# Volume per atom, maximum zone-centre phonon frequency without LO shift, Young's modulus and elastic constant C11 of crystals that contain ruthenium, calculated

Scope: 7 crystals that contain ruthenium. Quantities: volume per atom, maximum zone-centre phonon frequency without LO shift, Young's modulus and elastic constant C11. All were calculated with PET-OMat-S in UPET.

| crystal | structure | volume per atom (Å³) | max. phonon at Γ, no LO shift (cm⁻¹) | Young's modulus (GPa) | C11 (GPa) |
|---|---|---|---|---|---|
| Ni2RuGe6 | P-3m1 | 16.230 | 221 | 73.65 | 143 |
| CuRu | CsCl type | 12.851 | 254 | 183.17 | 229 |
| NbCuRhRu | P4mm | 14.590 | 220 | 191.77 | 265 |
| Al2CoRu | P4/mmm | 12.655 | 365 | 257.57 | 276 |
| Fe2NiRu2 | I4mm | 12.502 | 262 | 163.28 | 276 |
| CoCu2Ru | P3m1 | 12.300 | 270 | 197.77 | 296 |
| CoRu4 | P-3m1 | 13.300 | 262 | 391.41 | 492 |

The trend is negative. Crystals whose maximum zone-centre phonon frequency without LO shift is higher usually show a smaller volume per atom. Ni2RuGe6 and NbCuRhRu go against this. Ni2RuGe6 has the higher maximum zone-centre phonon frequency without LO shift (221 cm⁻¹ against 220 cm⁻¹), yet its volume per atom is larger: 16.230 Å³ against 14.590 Å³. The maximum zone-centre phonon frequency without LO shift of Al2CoRu is the highest in the set (365 cm⁻¹). The maximum zone-centre phonon frequency without LO shift of NbCuRhRu is the lowest (220 cm⁻¹). Mean maximum zone-centre phonon frequency without LO shift: 299 cm⁻¹ for the 3 crystals that contain cobalt, 239 cm⁻¹ for the rest.